Calculated minimum direct gaps of crystals of space group P-4m2

For 9 crystals of space group P-4m2, the minimum direct gaps were calculated with WC using PySCF, and the results are collected in the table below. Before these calculations, all structures had been relaxed with PBE. The calculations do not produce the mean atomic mass, which is determined by the formula of each crystal.

```
crystal      mean atomic mass (u)  minimum direct gap (eV)
AlBP2                       24.93                      0.6
GaAlN2                      31.18                      2.6
GaBP2                       35.62                      0.7
HfGeO4                      52.52                      1.0
ZrHfO4                      55.62                      4.3
HfSnO4                      60.20                      1.7
GaAlAs2                     61.64                      0.8
Cs2Cd2I3Cl3                 97.77                      0.6
Tl2Cd2I3Cl3                112.06                      1.4
```

The 3 crystals that contain oxygen have a mean minimum direct gap of 2.3 eV, compared with 1.1 eV for the rest. Within this set, knowing the minimum direct gap of a crystal says little about its mean atomic mass.